The volume per atom, effective hole mass and density of 7 crystals that contain selenium were computed at the RPBE level with SIESTA. The table below gives the results.

| crystal | structure | volume per atom (Å³) | hole mass (mₑ) | density (g/cm³) |
|---|---|---|---|---|
| ZnCd3Sn2Se5S | P3m1 | 32.13 | 1.101 | 4.6 |
| CdPbTeSe | P3m1 | 41.12 | 0.576 | 5.3 |
| Cd3Pb3Te3Se2S | Cm | 30.19 | 0.473 | 7.0 |
| Zn3Be3Se5S | P3m1 | 20.32 | 0.441 | 4.4 |
| BeCd3Se2S2 | P3m1 | 25.29 | 0.427 | 4.7 |
| MgCd3Se2S2 | P3m1 | 28.05 | 0.419 | 4.3 |
| ZnBe3Se3S | R3m | 18.43 | 0.404 | 4.1 |

ZnCd3Sn2Se5S had the largest effective hole mass, at 1.101 mₑ, and ZnBe3Se3S the smallest, at 0.404 mₑ. A larger effective hole mass tended to go with a larger volume per atom. Against this, Zn3Be3Se5S had a larger effective hole mass than MgCd3Se2S2 (0.441 mₑ and 0.419 mₑ), while its volume per atom was smaller (20.32 Å³ and 28.05 Å³). For the 3 entries that contain beryllium, the mean effective hole mass came to 0.424 mₑ. For the others it came to 0.642 mₑ.

Volumes from RPBE tend to be somewhat larger than measured ones, which makes the computed densities slightly low.